**Computed mean nearest-neighbour distance, lattice parameter b and density of states near the Fermi level of crystals of space group Pm**

The table below lists mean nearest-neighbour distance, lattice parameter b and density of states near the Fermi level for 9 crystals of space group Pm. All values were calculated with optB88-vdW in VASP 6.6.1. Whether each of these crystals can actually be made is not shown by these calculations. Some are known only on paper.

```
crystal      mean nearest-neighbour distance (Å)  b (Å)  DOS within 0.2 eV of the Fermi level (states/eV per atom)
Si3Ge2SnC2                                  2.11  3.165                                                        0.3
Ni4Si3Ge                                    2.30  3.407                                                        0.3
NiPtSiGe                                    2.39  3.568                                                        0.4
CoPd2PtGe4                                  2.46  3.578                                                        0.4
Pd3PtSi2Ge2                                 2.47  3.616                                                        0.3
PdPt3Si3Ge                                  2.45  3.628                                                        0.3
NiPd2PtGe4                                  2.48  3.651                                                        0.3
Pd2PtRuGe4                                  2.50  3.673                                                        0.3
Pd2PtIrGe4                                  2.50  3.680                                                        0.3
```

- The lattice parameter b ranges from 3.165 Å for Si3Ge2SnC2 to 3.680 Å for Pd2PtIrGe4.
- In most cases, a larger lattice parameter b goes with a larger mean nearest-neighbour distance.
- Compare PdPt3Si3Ge and CoPd2PtGe4. Lattice parameter b: 3.628 Å and 3.578 Å. Mean nearest-neighbour distance: 2.45 Å and 2.46 Å. So PdPt3Si3Ge has the larger lattice parameter b but the smaller mean nearest-neighbour distance.
- For crystals that contain palladium (6 of them), the average lattice parameter b is 3.638 Å. For the others it is 3.380 Å.